Calculated with r2SCAN+D3(BJ)-ATM in the unnamed plane-wave code, the minimum direct gap and effective electron mass of 14 crystals that contain indium are collected in the table below.

```
crystal     structure  minimum direct gap (eV)  electron mass (mₑ)
InS            P6_3mc                     1.26                0.18
GaInS3            R32                     1.20                0.10
GaInTe2        P6_3mc                     0.70                0.28
In2O3            Pbca                     1.74                0.18
YSc2In2N5         R3m                     2.09                0.58
In2Au2SeS3         C2                     1.77                0.51
InSe         P6_3/mmc                     0.88                0.12
Li2In2SeS3         C2                     2.53                0.30
In2SiGeO7          Cm                     3.24                0.32
Sc2AlIn2N5        R3m                     2.75                0.64
GaIn5N6          P31m                     0.32                0.04
In4As3P          Cmm2                     0.37                0.03
Sc4InN5        I4/mmm                     0.60                0.28
Sc4InN5          I4/m                     1.83                0.53
```

By and large, minimum direct gap increases along with effective electron mass across these crystals. One exception: YSc2In2N5 has the larger effective electron mass (0.58 mₑ against 0.32 mₑ for In2SiGeO7), yet its minimum direct gap (2.09 eV) is smaller than that of In2SiGeO7 (3.24 eV). Of all entries, In2SiGeO7 has the largest minimum direct gap at 3.24 eV, while GaIn5N6 has the smallest at 0.32 eV.

Whether every crystal listed here can actually be made is not something these calculations establish. Some of them exist only on paper.